**Minimum direct gap and effective electron mass for crystals that contain magnesium**

The table lists minimum direct gap and effective electron mass for 6 crystals that contain magnesium, calculated with PW91 in VASP. All crystal structures come from a prior relaxation with PBEsol. Unlike the other values, the mean atomic mass is not computed. It is derived from the formula.

\begin{tabular}{lrrr}
\hline
crystal & mean atomic mass (u) & minimum direct gap (eV) & electron mass (mₑ) \\
\hline
Mg2Hg3Te5 (Imm2) & 128.84 & 0.418 & 0.05 \\
Mg3Zn5O8 (P3m1) & 32.99 & 1.384 & 0.24 \\
MgZnSn2O6 (R3) & 42.31 & 2.170 & 0.25 \\
MgZnGe2O6 (R3) & 33.09 & 3.178 & 0.29 \\
MgZnSi2O6 (R3) & 24.18 & 4.826 & 0.39 \\
MgHf2ZnO6 (R3) & 54.27 & 4.663 & 0.43 \\
\hline
\end{tabular}

MgHf2ZnO6 has the largest effective electron mass in the table (0.43 mₑ), Mg2Hg3Te5 the smallest (0.05 mₑ). The table shows a tendency toward a larger effective electron mass in crystals with a larger minimum direct gap. MgZnSi2O6 and MgHf2ZnO6 depart from this. The minimum direct gap of MgZnSi2O6 is larger (4.826 eV against 4.663 eV), but its effective electron mass is smaller (0.39 mₑ against 0.43 mₑ). The series MgZnSi2O6 0.39 mₑ, MgZnGe2O6 0.29 mₑ, MgZnSn2O6 0.25 mₑ replaces one element by the next below it in its group. The effective electron mass falls at each step. Not all of these crystals are known to be makeable. Calculations of this kind cannot show this, and some exist only on paper.